The following table gives calculated values for the maximum shift of a host atom, gap between filled and empty levels, defect formation energy and outward shift of the neighbours of 11 point defects in crystals that contain sulfur. The calculations were carried out in the unnamed plane-wave code with PBE.

```
crystal      crystal structure                                                                                 defect  max. shift of a host atom (Å)  gap between filled and empty levels (eV)  defect formation energy (eV)  mean outward shift of neighbours (Å)
Cu3TeS3Cl                   Cm  Cu vacancy (site 1 of 2), +0.5% biaxial strain in the (11-20) plane, cell of 31 atoms                           0.14                                     0.000                         0.486                                 0.044
Cd6TeSe2S3                  Cm                                             Cd vacancy (site 6 of 6), cell of 35 atoms                           0.17                                     0.000                         3.371                                -0.050
Ga4In2SeS5                   –                                      Ga vacancy (site 3 of 4), sheet, cell of 35 atoms                           1.17                                     0.000                         2.784                                -0.674
AlInHgSe2S2                 C2                                                           Hg vacancy, cell of 34 atoms                           0.33                                     0.000                         2.572                                -0.232
LiAuS                     Fddd                                                           Li vacancy, cell of 23 atoms                           0.21                                     0.000                         2.648                                 0.101
AlCuSeS                     Cm         Se-on-S antisite, −2.25% biaxial strain in the (11-20) plane, cell of 36 atoms                           0.14                                     0.026                         0.512                                 0.110
Cd3Hg2SeS4                 R3m                                       Se-on-S antisite (site 3 of 4), cell of 30 atoms                           0.12                                     0.039                        -0.041                                 0.086
MgS                       P3m1                                             Mg vacancy (site 6 of 8), cell of 63 atoms                           0.30                                     0.269                         5.804                                 0.218
In8TeSeS6                   Cm                                       Se-on-S antisite (site 4 of 4), cell of 32 atoms                           0.12                                     1.190                         0.100                                 0.062
MnZnS2                      Cm                                                    Zn-on-Mn antisite, cell of 32 atoms                           0.04                                     1.207                        -0.308                                -0.022
WS2                          –                                                     S vacancy, sheet, cell of 35 atoms                           0.09                                     1.291                         1.581                                -0.021
```

The table suggests an inverse connection between maximum shift of a host atom and gap between filled and empty levels. Crystals with a larger maximum shift of a host atom usually show a smaller gap between filled and empty levels. The tendency does not hold for every pair. Compare the Mg vacancy in MgS and the Cu vacancy in Cu3TeS3Cl: the Mg vacancy in MgS has the larger maximum shift of a host atom (0.30 Å against 0.14 Å), while its gap between filled and empty levels is larger (0.269 eV against 0.000 eV).